This entry records mean nearest-neighbour distance and work function of 16 films that contain titanium. The values were calculated with LDA, using CP2K.

```
crystal	crystal structure	film	mean nearest-neighbour distance (Å)	work function (eV)
TiNiSi2(100)	Pmn2_1	3.8 Å	2.325	4.712
Ti2CO(11-20)	R-3m	9.0 Å	2.037	3.435
TiAl2(001)	I4_1/amd	17.9 Å	2.678	4.416
Ti4CN(100)	I-4m2	4.2 Å	2.039	3.691
Ti2N(001)	rutile	7.5 Å	1.976	3.155
ZrTiN(100)	Pmn2_1	6.4 Å	2.014	3.293
TiCu(001)	P4/nmm	5.8 Å	2.529	3.971
ZrTiSi2Ge2(110)	F222	6.5 Å	2.497	4.457
TiSiGe(001)	C2/c	10.9 Å	2.521	3.996
TiNiSi4(11-20)	R-3m	7.3 Å	2.299	4.694
Ti2SiGe(100)	C2/m	8.7 Å	2.583	3.914
Ti2SiGe3(100)	C2	6.5 Å	2.538	4.392
TiSi2(001)	Cmcm	7.2 Å	2.431	4.659
TiSi(010)	Cmmm	8.2 Å	2.599	3.824
TiAl4(100)	C2/m	10.9 Å	2.675	4.518
Ti3SeO5(100)	–	14 Å, Se at the surface	1.961	5.613
```

Sorting by mean nearest-neighbour distance gave no clear order in work function. Of the crystals listed, 3 contain nitrogen. Their mean work function was 3.380 eV, that of the others 4.354 eV. Of the crystals listed, Ti3SeO5(100) had the largest work function, 5.613 eV, and Ti2N(001) the smallest work function, 3.155 eV.